**The Debye temperature, minimum direct gap and bulk modulus of crystals that contain calcium**

Each of the 9 crystals that contain calcium below appears with its Debye temperature, minimum direct gap and bulk modulus. The values come from calculations with PBE in the unnamed code.

| crystal | structure | elastic Debye temperature (K) | minimum direct gap (eV) | bulk modulus (GPa) |
|---|---|---|---|---|
| CaTiSeO2 | P3m1 | 400 | 1.380 | 100.20 |
| Ca2PbO4 | Pbam | 407 | 1.679 | 103.56 |
| CaWO4 | I4_1/amd | 294 | 4.406 | 70.34 |
| Ca3Mg3N4 | P2/m | 519 | 0.424 | 75.52 |
| Ca2TiSnO6 | Pmm2 | 343 | 3.290 | 93.38 |
| SrCaSn2O6 | Pmm2 | 472 | 1.863 | 125.06 |
| SrCaZr2O6 | Cmmm | 589 | 3.364 | 145.91 |
| Ca2YInTe5 | P2_1 | 166 | 0.908 | 30.95 |
| CaSn2PbO6 | P4/mmm | 468 | 2.155 | 147.06 |

Of all entries, CaSn2PbO6 shows the highest bulk modulus (147.06 GPa), while Ca2YInTe5 shows the lowest (30.95 GPa). The table shows a tendency for the bulk modulus to increase along with the Debye temperature. Compare Ca3Mg3N4 with Ca2PbO4: the Debye temperature of Ca3Mg3N4, 519 K, exceeds that of Ca2PbO4, 407 K, yet the bulk modulus of Ca3Mg3N4, 75.52 GPa, is lower than the 103.56 GPa of Ca2PbO4. Of the crystals in the table, 3 contain tin. Their mean bulk modulus is 121.83 GPa, against 87.75 GPa for the remainder.